For 12 crystals that contain palladium, the volume per atom, density of states near the Fermi level and formation energy were calculated with PBE. The calculations were run in the unnamed code, and the results are collected in the table.

| crystal | structure | volume per atom (Å³) | DOS within 0.2 eV of the Fermi level (states/eV per atom) | formation energy (eV/atom) |
|---|---|---|---|---|
| TiZn2AuPd4 | R-3m | 15.4 | 0.61 | -0.47 |
| CoPd | P3m1 | 13.4 | 1.03 | 0.07 |
| Pd3GeSn2 | R-3m | 18.6 | 0.41 | -0.32 |
| LaPd3 | Cu3Au type | 18.9 | 0.25 | -0.79 |
| Pd3GePb2 | R-3m | 19.7 | 0.51 | -0.26 |
| Au3Pd3Sn2 | R-3m | 18.1 | 0.41 | -0.25 |
| TiFe2Pd | P4mm | 13.7 | 0.81 | -0.23 |
| NiPdSn2 | Pmc2_1 | 18.6 | 0.30 | -0.35 |
| FePd | P4/mmm | 13.9 | 0.69 | -0.05 |
| Hg2PdPt | C2/m | 18.6 | 0.40 | -0.01 |
| Fe4Co3Pd | P4/mmm | 12.2 | 0.95 | 0.00 |
| Fe2CoPd | I4/mmm | 12.7 | 0.95 | 0.03 |

Among the listed crystals, the formation energy is highest for CoPd, at 0.07 eV/atom, and lowest for LaPd3, at -0.79 eV/atom. A tendency can be seen for the density of states near the Fermi level to be higher in crystals whose formation energy is higher. An exception is found for Hg2PdPt and TiZn2AuPd4: the formation energy of Hg2PdPt is higher (-0.01 eV/atom against -0.47 eV/atom), yet its density of states near the Fermi level is lower (0.40 states/eV per atom against 0.61 states/eV per atom).